Formation energy, shear modulus and bulk modulus for a set of crystals that contain selenium

For 11 crystals that contain selenium, the formation energy, shear modulus and bulk modulus were calculated with optB88-vdW using CP2K 2026.2. The values are given below. Calculations of this kind do not show whether all of these crystals can actually be made, and some of them exist only on paper.

```
crystal    structure  formation energy (eV/atom)  shear modulus (GPa)  bulk modulus (GPa)
TaSe2           Pa-3                       -0.39                   38              105.54
HfSe2           Pa-3                       -1.12                   36               89.22
NbWSe2S2        P3m1                       -0.94                   30               52.97
SiSeS           P3m1                       -0.45                   28               43.31
WSnSe2S2        P3m1                       -0.34                   24               40.18
Ti3Se5S         P3m1                       -1.27                   23               36.66
BiSbTe2Se        R3m                       -0.24                   18               30.43
Bi2Te2Se        R-3m                       -0.34                   18               30.34
GaInSe2        P-6m2                       -0.55                   16               29.29
InSe             R3m                       -0.53                   14               26.21
InSe           P-6m2                       -0.53                   13               25.63
```

No clear relation between formation energy and shear modulus is seen in this table.